Below are 13 platinum-doped crystals that contain palladium with their density of states near the Fermi level and substitution energy. All values were calculated with r2SCAN using VASP 6.6.1.

```
crystal	crystal structure	defect	DOS within 0.4 eV of the Fermi level (states/eV per atom)	substitution energy (eV)
BaPd2	cubic Laves	Pt-doped, cell of 24 atoms	0.2	-0.38
Pd	fcc	Pt-doped, cell of 27 atoms	1.7	-0.12
SrPd2Ge2	I4/mmm	Pt-doped, cell of 25 atoms	0.5	-0.26
Pd2Si	P-62m	Pt-doped, cell of 27 atoms	0.2	-0.19
SrPd2As2	P4/mmm	Pt-doped, cell of 30 atoms	0.4	0.16
In7Pd3	Im-3m	Pt-doped, cell of 40 atoms	0.2	-0.25
HfPd2	I4/mmm	Pt-doped, cell of 27 atoms	0.5	-0.62
CoNiPdSi6	P3m1	Pt-doped, cell of 36 atoms	0.2	-0.22
In3Pd2	P-3m1	Pt-doped, cell of 30 atoms	0.3	-0.11
AgPd2Sn	P4/mmm	Pt-doped, cell of 32 atoms	0.5	0.08
TaPd3	I4/mmm	Pt-doped, cell of 36 atoms	0.4	-0.53
AlPd	CsCl type	Pt-doped, cell of 32 atoms	0.3	-0.31
ZrPd7As2	I4/mmm	Pt-doped, cell of 30 atoms	0.4	-0.36
```

Knowing the substitution energy of a crystal here doesn't tell you much about its density of states near the Fermi level. At 0.16 eV, the substitution energy of Pt-doped SrPd2As2 is the highest substitution energy here. The lowest substitution energy is that of Pt-doped HfPd2, at −0.62 eV. Defects are treated as neutral here, and the energies are for atoms exchanged with the pure elements.